For this table I ran the unnamed code with HSE06 on 15 point defects in crystals that contain oxygen and took their distance to the site's neighbours, maximum gap near the Fermi level and substitution energy from the output.

```
crystal  crystal structure                      defect  mean distance to neighbours (Å)  max. gap near the Fermi level (eV)  substitution energy (eV)
ZrSiO4            I4_1/amd  Ge-doped, cell of 36 atoms                             1.72                                6.46                      3.93
LiTaO3                 R3c  Sb-doped, cell of 70 atoms                             1.98                                5.45                      5.58
BaO              NiAs type  Rb-doped, cell of 36 atoms                             2.92                                3.88                      4.51
MnNiHO3             Cmc2_1  Al-doped, cell of 24 atoms                             1.87                                3.56                     -2.75
Si2N2O              Cmc2_1  Pd-doped, cell of 60 atoms                             1.95                                3.47                      9.65
KNbO3                 Amm2  Ba-doped, cell of 30 atoms                             2.81                                2.95                     -1.81
ZrO2                P2_1/c  Bi-doped, cell of 48 atoms                             2.26                                2.83                      9.15
CdSnO3                Pnma  Ge-doped, cell of 40 atoms                             1.94                                2.58                      0.42
Ca2PtO4               Pbam   S-doped, cell of 28 atoms                             2.27                                2.55                      1.59
SiO2              P4_2/mnm  Re-doped, cell of 48 atoms                             1.94                                2.47                      6.36
YTaO4                 C2/c  Mo-doped, cell of 24 atoms                             1.86                                2.23                      3.88
SrLu2O4               Cmcm  In-doped, cell of 28 atoms                             2.63                                2.01                      4.76
LaCO                  C2/m   P-doped, cell of 24 atoms                             1.61                                1.88                      1.37
Ta2O5                 Cmmm  Pd-doped, cell of 28 atoms                             1.95                                1.35                     12.24
Ca3SnO               Pm-3m  Ge-doped, cell of 40 atoms                             3.37                                0.42                      0.40
```

I get the highest substitution energy for Pd-doped Ta2O5 (12.24 eV) and the lowest substitution energy for Al-doped MnNiHO3 (-2.75 eV). I can't find any clear relation between distance to the site's neighbours and substitution energy in this table. I averaged the substitution energy separately: 7.23 eV for the 3 crystals that contain tantalum, and 3.13 eV for the rest. The substitution energy of Ge-doped CdSnO3 is 0.42 eV and that of Pd-doped Ta2O5 is 12.24 eV, even though their distances to the site's neighbours are nearly equal (1.94 Å and 1.95 Å).